# Films with (001) faces and their density of states near the Fermi level, mean nearest-neighbour distance and work function

We ran PBEsol calculations in GPAW for 13 films with (001) faces. The table shows the resulting density of states near the Fermi level, mean nearest-neighbour distance and work function.

\begin{tabular}{lrrrrr}
\hline
crystal & crystal structure & film & DOS within 0.2 eV of the Fermi level (states/eV per atom) & mean nearest-neighbour distance (Å) & work function (eV) \\
\hline
YS(001) & rock salt & 5.5 Å & 0.37 & 2.7269 & 2.73 \\
PdF2(001) & rutile & 8.7 Å & 0.80 & 2.0276 & 5.47 \\
W3Si4Ge2(001) & – & 12 Å, Ge at the surface & 0.62 & 2.6036 & 4.53 \\
W3Mo2Si10(001) & C2/m & 14.8 Å & 0.38 & 2.5591 & 5.05 \\
IrW(001) & Pmma & 9.6 Å & 0.85 & 2.6843 & 5.23 \\
In4Sn(001) & – & 13 Å, Sn at the surface & 0.36 & 2.9618 & 4.03 \\
ZnGa3Au4(001) & – & 13 Å, Zn at the surface & 0.28 & 2.5799 & 4.31 \\
YAs(001) & rock salt & 11.7 Å & 0.10 & 2.8342 & 4.06 \\
Zr2TiN3(001) & Immm & 18.9 Å & 0.47 & 2.1625 & 2.97 \\
W2Mo(001) & – & 14 Å, W at the surface & 0.79 & 2.6739 & 4.25 \\
Li(001) & fcc & 6.5 Å & 0.60 & 3.0595 & 3.19 \\
PtMo(001) & Pmma & 4.9 Å & 0.91 & 2.6916 & 5.19 \\
Ni2Mo(001) & Immm & 15.2 Å & 0.96 & 2.5091 & 5.22 \\
\hline
\end{tabular}

Crystals with a higher density of states near the Fermi level tend to have a larger work function as well. Not all crystals follow it. Zr2TiN3(001) has a higher density of states near the Fermi level than ZnGa3Au4(001), 0.47 states/eV per atom versus 0.28 states/eV per atom. Its work function, however, is smaller: 2.97 eV versus 4.31 eV. Compare YS(001) with YAs(001) as well. The density of states near the Fermi level is 0.37 states/eV per atom for YS(001) and 0.10 states/eV per atom for YAs(001). So YS(001) has the higher density of states near the Fermi level. But the work function of YS(001) (2.73 eV) is smaller than that of YAs(001) (4.06 eV). This is a further exception.